# Computed band gaps of selected crystals of three elements

The table below lists the band gaps of 12 crystals of three elements, as calculated with PBE0 in Quantum ESPRESSO 7.5. The crystal structures had been relaxed with PBEsol before these calculations were performed. No calculation enters the mean atomic mass, which is determined by the formula of each crystal.

```
crystal         structure  band gap (eV)  mean atomic mass (u)
B6PN5                P31m          5.487                    14
Ca2HN               P-3m1          3.283                    24
NaYO2            P6_3/mmc          4.029                    36
SrTiO3   cubic perovskite          4.098                    37
RbNbO3               Amm2          4.274                    45
NaReO4           I4_1/amd          6.244                    46
Cu3AgO2              R-3m          2.518                    55
YAgO2            P6_3/mmc          4.730                    57
SrHfO3             I4/mcm          6.576                    63
RbK5Br6              C2/m          6.382                    63
YAuO2            P6_3/mmc          4.386                    79
CuAgBr2             P-4m2          2.697                    83
```

No consistent relation between the mean atomic mass and the band gap can be seen in these data. Among the crystals listed, SrHfO3 has the largest band gap, at 6.576 eV, and Cu3AgO2 the smallest, at 2.518 eV. The 3 crystals that contain silver have a mean band gap of 3.315 eV, against 4.973 eV for the remaining entries.